## Calculated band gaps of crystals that contain aluminium

For 13 crystals that contain aluminium I calculated the band gaps with HSE06, using the unnamed plane-wave code, and the following table sets out the results. Before these calculations, the structures had been relaxed with another method, namely PBEsol. The mean atomic mass in the table is not a result of the calculations. It follows directly from the formula.

```
crystal,structure,mean atomic mass (u),band gap (eV)
Al2CO,P-6m2,20,2.97
Al2Ga3InSb6,P31m,92,0.65
V3Al3N8,Pm,25,1.12
Al5Ga3N8,Pm,29,4.56
AlSb,wurtzite,74,1.64
Sc3Al2N5,Immm,26,1.65
AlGaIn2Cd2O8,R3m,49,2.44
Al2TlAgF8,I4/mmm,43,4.40
Al6S7,P2_1/m,30,0.53
Al5Co4Pt,P4/mmm,57,0.00
YAl3In2N6,Cm,40,2.67
Ba2TaAlO6,Fm-3m,58,5.21
AlGa2SbP4,P-4m2,52,0.00
```

The mean atomic mass hardly separates Al5Co4Pt from Ba2TaAlO6, at 57 u and 58 u, while the band gap does, at 0.00 eV and 5.21 eV. In this set, the mean atomic mass and the band gap appear to vary independently of each other. Of the crystals in the table, 3 contain oxygen. Their mean band gap is 3.54 eV, against 1.72 eV for the remaining ones.